The table lists the maximum atomic spin moment and maximum gap near the Fermi level of 15 point defects in crystals that contain tin. All values were calculated with PBEsol in VASP 6.6.1.

| crystal | crystal structure | defect | max. spin moment of an atom (μB) | max. gap near the Fermi level (eV) |
|---|---|---|---|---|
| BaSnO3 | cubic perovskite | 25% V | 0.948 | 2.09 |
| MgCdSn2O6 | R3 | 25% Al | 0.109 | 1.93 |
| Si2SnO6 | C2 | Sb-doped, cell of 36 atoms | 0.220 | 1.70 |
| SiGeSnN4 | Cc | Ga-doped, cell of 28 atoms | 0.114 | 1.67 |
| ZnSnO3 | C2/m | In-doped, cell of 30 atoms | 0.118 | 1.62 |
| SnSiO4 | P2 | 8.33% N | 0.472 | 1.59 |
| SiGe2SnO8 | C2 | Bi-doped, cell of 24 atoms | 0.245 | 1.54 |
| CuSnF6 | P-1 | Pb-doped, cell of 32 atoms | 0.757 | 1.49 |
| SnF2 | P4_12_12 | 12.5% In | 0.430 | 1.45 |
| Zn2GeSnO6 | R3 | Zn vacancy (site 2 of 2), cell of 39 atoms | 0.180 | 1.39 |
| SnO2 | rutile | Sn vacancy, cell of 23 atoms | 0.563 | 1.13 |
| HfSnO4 | Cmmm | 25% N, −0.8% biaxial strain in the (010) plane | 0.530 | 1.06 |
| Sn2SeO3 | R-3m | P-doped, cell of 24 atoms | 0.290 | 0.89 |
| TiSiGeSnO8 | Imm2 | P-doped, cell of 36 atoms | 0.366 | 0.57 |
| K4SnTe4 | P-43m | 6.25% As | 0.325 | 0.38 |

The maximum gap near the Fermi level ranged from 0.38 eV for K4SnTe4 with 6.25% As to 2.09 eV for BaSnO3 with 25% V. The table showed no evident trend linking the maximum gap near the Fermi level to the maximum atomic spin moment.